Quantum ESPRESSO 7.5 calculations with PBE supplied the work function, density of states near the Fermi level and surface energy of the 13 films that contain copper tabulated below.

```
crystal         crystal structure    film  work function (eV)  DOS within 0.2 eV of the Fermi level (states/eV per atom)  surface energy (J/m²)
CuAgS2(010)                P2_1/c   4.8 Å                 5.8                                                       0.71                  0.468
MnCuSe2(11-20)               R-3m   7.4 Å                 4.8                                                       0.34                  0.472
Cu3Sn(0001)              P6_3/mmc   4.3 Å                 4.4                                                       0.50                  0.893
CdCu2(110)                 I4/mmm   8.7 Å                 4.5                                                       0.34                  0.962
ZnCu(110)               CsCl type  18.8 Å                 4.6                                                       0.28                  1.086
CuAu(110)                  P4/mmm  10.1 Å                 4.8                                                       0.30                  1.113
CoNiCuSn(010)              P2_1/m   8.6 Å                 4.6                                                       0.99                  1.143
ScCu(110)               CsCl type   4.6 Å                 3.5                                                       1.05                  1.244
CuPt3(110)                   Pmmm   9.0 Å                 5.5                                                       1.30                  1.418
Al4CuRu(100)                 I422   9.0 Å                 4.3                                                       0.57                  1.603
CoNi2Cu3(110)                Pmmm   4.1 Å                 4.9                                                       0.94                  1.649
TiCu(100)                    Pnma  10.4 Å                 3.5                                                       1.39                  1.712
CuRh(11-20)               WC type   5.3 Å                 4.6                                                       1.33                  1.963
```

Between CuAgS2(010), at 0.468 J/m², and CuRh(11-20), at 1.963 J/m², lie all other surface energies of the table. In most cases, a crystal whose density of states near the Fermi level is higher also has a higher surface energy. Against the trend, CuAgS2(010) combines a higher density of states near the Fermi level than CuAu(110) (0.71 states/eV per atom versus 0.30 states/eV per atom) with a lower surface energy (0.468 J/m² versus 1.113 J/m²).